Crystals of space group R3m: mean nearest-neighbour distance and formation energy

Below are 18 crystals of space group R3m. The mean nearest-neighbour distance and formation energy in the table come from PET-OMat-S calculations run in UPET.

<table>
<tr><th>crystal</th><th>mean nearest-neighbour distance (Å)</th><th>formation energy (eV/atom)</th></tr>
<tr><td>In5Bi2Sb3</td><td>2.897</td><td>-0.0509</td></tr>
<tr><td>CrCdTe2</td><td>2.745</td><td>-0.1398</td></tr>
<tr><td>CaMnSeS</td><td>2.727</td><td>-1.2324</td></tr>
<tr><td>Al3GaSb4</td><td>2.694</td><td>-0.1454</td></tr>
<tr><td>Cd8Te3Se4S</td><td>2.691</td><td>-0.5461</td></tr>
<tr><td>Na3SbSeS3</td><td>2.606</td><td>-0.7623</td></tr>
<tr><td>CoNiPt2</td><td>2.546</td><td>-0.0099</td></tr>
<tr><td>AlCu2Pt</td><td>2.523</td><td>-0.4097</td></tr>
<tr><td>Mg2SeS</td><td>2.500</td><td>-1.3251</td></tr>
<tr><td>Al2SbP</td><td>2.467</td><td>-0.3051</td></tr>
<tr><td>AlCo8W3</td><td>2.456</td><td>-0.0317</td></tr>
<tr><td>CrCdS2</td><td>2.434</td><td>-0.4399</td></tr>
<tr><td>Si4Sn</td><td>2.409</td><td>0.1257</td></tr>
<tr><td>NiSe</td><td>2.394</td><td>-0.2731</td></tr>
<tr><td>Al3B2As5</td><td>2.258</td><td>-0.0960</td></tr>
<tr><td>YSc2Ga2N5</td><td>2.234</td><td>-1.0893</td></tr>
<tr><td>Al4GeC2</td><td>2.156</td><td>0.1120</td></tr>
<tr><td>HfMo2Si2N5</td><td>2.015</td><td>-0.5110</td></tr>
</table>

Of all entries, In5Bi2Sb3 has the largest mean nearest-neighbour distance (2.897 Å), while the mean nearest-neighbour distance of HfMo2Si2N5 is smallest (2.015 Å). For this set, knowing the mean nearest-neighbour distance tells you little about the formation energy.